Using PBEsol in VASP, we calculated the formation energy, band gap and mean nearest-neighbour distance of 15 crystals of space group P1 that contain selenium, and the results are listed below.

| crystal | formation energy (eV/atom) | band gap (eV) | mean nearest-neighbour distance (Å) |
|---|---|---|---|
| Mg7Zn2CdSe4S6 | −1.1255 | 2.1 | 2.431 |
| Al3GaTeSeS2 | −0.5563 | 1.5 | 2.366 |
| Cu2HgPbSeS3 | −0.2158 | 0.0 | 2.355 |
| Pd3Pt5Se8 | −0.3005 | 0.0 | 2.429 |
| Pd4TeSeS6 | −0.2973 | 0.0 | 2.244 |
| Zr3HfSe8 | −1.2622 | 0.2 | 2.650 |
| SiSnSe2S2 | −0.4256 | 1.6 | 2.232 |
| Pd4TeSe3S4 | −0.2878 | 0.0 | 2.305 |
| GeSnSe3S | −0.2648 | 1.3 | 2.334 |
| SiSeS | −0.5288 | 2.5 | 2.193 |
| La8Se7SO4 | −2.6214 | 2.0 | 2.624 |
| Na2H6SeSO10 | −1.3039 | 3.9 | 1.356 |
| Cd4HgTe4Se | −0.3560 | 0.3 | 2.731 |
| Cd10Hg2Te10SeS | −0.3559 | 0.3 | 2.731 |
| Pt8SeS7 | −0.4170 | 0.2 | 2.315 |

- Crystals with a higher formation energy tend to have a smaller band gap, though there are exceptions.
- Exceptions exist. For SiSnSe2S2, the formation energy is −0.4256 eV/atom and the band gap 1.6 eV, for Zr3HfSe8 they are −1.2622 eV/atom and 0.2 eV, so the formation energy of SiSnSe2S2 is higher while its band gap is larger.
- The 3 crystals that contain palladium have a mean band gap of 0.0 eV. The rest average 1.3 eV.